The table lists the effective hole mass and band gap of 8 crystals of 5 elements, calculated with LDA in VASP 6.6.1. The structures used in these calculations had previously been relaxed with PBE. The column of mean atomic masses follows from the formulas and requires no calculation of the crystals. Measured band gaps are generally larger than those calculated with LDA.

```
crystal        structure  mean atomic mass (u)  hole mass (mₑ)  band gap (eV)
Sn2Pb4TeSeS4        Amm2                   117             0.7           0.72
BaSrTiSnO6          Pmmm                    49             1.1           2.37
Y2Sc4AlInN8          P-1                    38             0.5           0.54
ZrSi2GeN4O2           P1                    31             2.9           3.09
Lu2TaNbSi4O16      P-4m2                    41             2.4           2.65
Ba3ZrTiSnO9         Amm2                    54             1.3           2.49
Cs2SnI3BrCl2          Cm                   102             0.8           0.59
Zn4Si2GeSnN8          P1                    39             0.6           1.78
```

Of the crystals in the table, ZrSi2GeN4O2 has the largest band gap (3.09 eV) and Y2Sc4AlInN8 the smallest band gap (0.54 eV). With some exceptions, the crystals with a larger band gap are also those with a larger effective hole mass. Zn4Si2GeSnN8 and Cs2SnI3BrCl2 do not follow this trend. Zn4Si2GeSnN8 has the larger band gap (1.78 eV against 0.59 eV), but its effective hole mass is smaller (0.6 mₑ against 0.8 mₑ). Averaged over the 4 crystals that contain oxygen, the band gap is 2.65 eV, while the other crystals give a mean of 0.91 eV.